This table reports calculated band gaps for 13 crystals of space group I-42d. The calculations used LDA in GPAW 26.7.0. Structural relaxation preceded the calculations and was carried out with PBEsol. Mean atomic masses were determined from the formulas and are not computed results.

```
crystal  mean atomic mass (u)  band gap (eV)
Zn2SiO4                    32          2.730
MgCN2                      16          3.964
NaGaS2                     39          2.365
Mg2SnO4                    33          2.025
CsInS2                     78          1.772
CuPN2                      31          1.955
LiPN2                      16          3.766
GaAgO2                     52          0.000
LiGaTe2                    83          1.651
KInS2                      55          1.746
CuBS2                      35          1.629
RbInS2                     66          1.706
BeSnAs2                    69          0.587
```

With 3.964 eV, MgCN2 shows the largest band gap of the crystals listed, whereas GaAgO2 shows the smallest band gap, 0.000 eV. In most cases, the band gap is smaller where the mean atomic mass is higher. Comparing CsInS2 with GaAgO2 gives a counterexample. The mean atomic mass of CsInS2 (78 u) exceeds that of GaAgO2 (52 u), while the band gap of CsInS2 (1.772 eV) is larger than that of GaAgO2 (0.000 eV). Separating the 3 crystals that contain nitrogen from the others gives mean band gap values of 3.228 eV and 1.621 eV, respectively. Replacing one element by its heavier group homologue, as in KInS2 1.746 eV, RbInS2 1.706 eV, CsInS2 1.772 eV, changes the band gap in no single direction.